Below are the lattice parameter c, volume per atom, product of resistivity and mean free path and formation energy of 9 crystals of the WC type. All values were calculated with PBEsol using the unnamed code.

| crystal | c (Å) | volume per atom (Å³) | resistivity × mean free path (×10⁻¹⁶ Ω m²) | formation energy (eV/atom) |
|---|---|---|---|---|
| CuRu | 4.30 | 12.630 | 4.6 | 0.34 |
| RhRu | 4.28 | 13.412 | 4.8 | 0.03 |
| IrRu | 4.32 | 13.691 | 5.0 | -0.03 |
| AuIr | 4.71 | 15.531 | 6.1 | 0.44 |
| CuIr | 4.27 | 13.015 | 6.4 | 0.15 |
| MgRu | 4.40 | 14.955 | 7.4 | 0.23 |
| AgIr | 4.76 | 15.223 | 7.5 | 0.39 |
| WP | 3.19 | 14.257 | 10.2 | -0.50 |
| YTe | 4.00 | 28.312 | 12.9 | -1.36 |

None of the other crystals reaches the product of resistivity and mean free path of YTe, which is 12.9 ×10⁻¹⁶ Ω m², and none goes below that of CuRu, which is 4.6 ×10⁻¹⁶ Ω m². On the whole, the product of resistivity and mean free path follows the volume per atom upward, although some crystals may not fit the trend. AuIr and WP go against this. The volume per atom of AuIr is larger (15.531 Å³ versus 14.257 Å³), but its product of resistivity and mean free path, 6.1 ×10⁻¹⁶ Ω m², is smaller than the 10.2 ×10⁻¹⁶ Ω m² of WP. The mean product of resistivity and mean free path is 5.5 ×10⁻¹⁶ Ω m² among the 4 crystals that contain ruthenium and 8.6 ×10⁻¹⁶ Ω m² among those that don't.